Films with (11-20) faces that contain arsenic: band gap, ionisation energy and electron affinity

The values of band gap, ionisation energy and electron affinity shown here for 13 films with (11-20) faces that contain arsenic were obtained from calculations with WC, run in SIESTA. The crystal structures used here had been relaxed beforehand with PBEsol.

| crystal | crystal structure | film | band gap (eV) | ionisation energy (eV) | electron affinity (eV) |
|---|---|---|---|---|---|
| CaCd2As2(11-20) | P-3m1 | 6.6 Å | 0.306 | 4.301 | 3.99 |
| Tl3AsSe3(11-20) | R3m | 14.7 Å | 0.865 | 4.554 | 3.69 |
| Ga5As4P(11-20) | R3m | 4.0 Å | 1.653 | 5.207 | 3.55 |
| AlAs(11-20) | wurtzite | 8.0 Å | 1.673 | 5.474 | 3.80 |
| AlGa4AsP4(11-20) | R3m | 3.9 Å | 1.837 | 5.519 | 3.68 |
| GaIn4As5(11-20) | R3m | 4.2 Å | 1.629 | 5.136 | 3.51 |
| GaIn2SbAs2(11-20) | P3m1 | 8.6 Å | 0.956 | 4.768 | 3.81 |
| Al4GaAs2P3(11-20) | R3m | 3.9 Å | 2.000 | 5.670 | 3.67 |
| GaAlAs2(11-20) | P3m1 | 8.0 Å | 1.465 | 5.290 | 3.83 |
| GaAs(11-20) | wurtzite | 6.0 Å | 0.874 | 5.301 | 4.43 |
| AlGaSbAs(11-20) | P3m1 | 6.3 Å | 0.483 | 4.947 | 4.46 |
| Ga5SbAs4(11-20) | R3m | 8.1 Å | 0.910 | 4.809 | 3.90 |
| Ga3AlAs4(11-20) | P3m1 | 8.0 Å | 1.453 | 5.245 | 3.79 |

The electron affinity ranges from 3.51 eV for GaIn4As5(11-20) to 4.46 eV for AlGaSbAs(11-20). On the whole, electron affinity and band gap move in opposite directions here: where the electron affinity is larger, the band gap is mostly smaller. A departure from this pattern is seen for GaAlAs2(11-20) and Tl3AsSe3(11-20). Their electron affinities are 3.83 eV and 3.69 eV, so GaAlAs2(11-20) has the larger electron affinity, but the band gaps are 1.465 eV and 0.865 eV, so the band gap of GaAlAs2(11-20) is larger. For Tl3AsSe3(11-20) and Al4GaAs2P3(11-20), the electron affinity is nearly equal (3.69 eV against 3.67 eV), whereas the band gap differs markedly (0.865 eV against 2.000 eV). The mean electron affinity is 3.63 eV for the 3 crystals that contain phosphorus and 3.92 eV for all other entries.